Below are Debye temperature, elastic constant C12, elastic constant C33 and heat capacity at 300 K for 11 crystals that contain niobium. They come from calculations with PBEsol, carried out in VASP.

```
crystal    structure  elastic Debye temperature (K)  C12 (GPa)  C33 (GPa)  isobaric heat capacity at 300 K (J/(K·mol of atoms))
NaNbSe2     P6_3/mmc                         333.74         40      114.4                                                  23.6
Nb2Mo         I4/mmm                         346.09        144      330.4                                                  24.1
NbAs         WC type                         465.06        100      356.5                                                  23.2
NbNiRuSi2      I-4m2                         473.99        178      367.1                                                  22.2
NbP          WC type                         562.22        120      413.7                                                  21.7
TaNbC2         P-3m1                         581.52        144      655.1                                                  19.8
NbWSi4        P4/mmm                         638.62        147      478.7                                                  21.9
TaNb2N3          R32                         707.83        221      826.1                                                  18.3
Hf3NbB8       P6/mmm                         747.16         81      452.5                                                  16.2
NbN          WC type                         784.52        223      811.3                                                  18.3
HfNb3B8       P6/mmm                         828.39        108      460.6                                                  16.4
```

The highest Debye temperature in the table belongs to HfNb3B8 (828.39 K), the lowest to NaNbSe2 (333.74 K). Broadly, a higher Debye temperature comes with a lower heat capacity at 300 K in this table, although the pattern is not strict. Compare Nb2Mo and NaNbSe2: Debye temperature 346.09 K and 333.74 K, heat capacity at 300 K 24.1 J/(K·mol of atoms) and 23.6 J/(K·mol of atoms). Here the crystal with the higher Debye temperature has the higher heat capacity at 300 K, against the trend. Down the group the Debye temperature decreases step by step: NbN 784.52 K, NbP 562.22 K, NbAs 465.06 K.